The density of states near the Fermi level and maximum atomic spin moment of crystals that contain nickel

This table gives calculated values of the density of states near the Fermi level and maximum atomic spin moment for 13 crystals that contain nickel. The calculations were carried out with LDA in FLEUR. All structures had first been relaxed using PBE, and these calculations start from the relaxed geometries. The mean atomic mass needs no calculation, since it is determined by the formula of each crystal.

| crystal | mean atomic mass (u) | DOS within 0.2 eV of the Fermi level (states/eV per atom) | max. spin moment of an atom (μB) |
|---|---|---|---|
| NiO (rock salt) | 37.3 | 0.985 | 0.000 |
| Al2CoNi (Cmcm) | 42.9 | 0.713 | 0.000 |
| NiCu (C2/m) | 61.1 | 1.122 | 0.000 |
| Ti4CoNiCu2 (P4mm) | 54.5 | 1.017 | 0.602 |
| CoNiSi (half-Heusler) | 48.6 | 1.551 | 0.896 |
| FeNiP (P-62m) | 48.5 | 0.612 | 1.282 |
| CoNi2Ru (Cc) | 69.3 | 1.585 | 1.445 |
| Fe7Ni (Im-3m) | 56.2 | 1.157 | 2.431 |
| FeCoNi (I4mm) | 57.8 | 1.260 | 2.472 |
| Fe2CoNi (P2/m) | 57.3 | 1.112 | 2.526 |
| Fe5Ni (Cmmm) | 56.3 | 1.264 | 2.547 |
| FeNi3 (Cu3Au type) | 58.0 | 0.824 | 2.798 |
| MnNi2Sb (Heusler) | 73.5 | 0.600 | 3.436 |

The density of states near the Fermi level ranges from 0.600 states/eV per atom for MnNi2Sb to 1.585 states/eV per atom for CoNi2Ru. For the crystals listed, the density of states near the Fermi level and the mean atomic mass appear to vary independently of each other.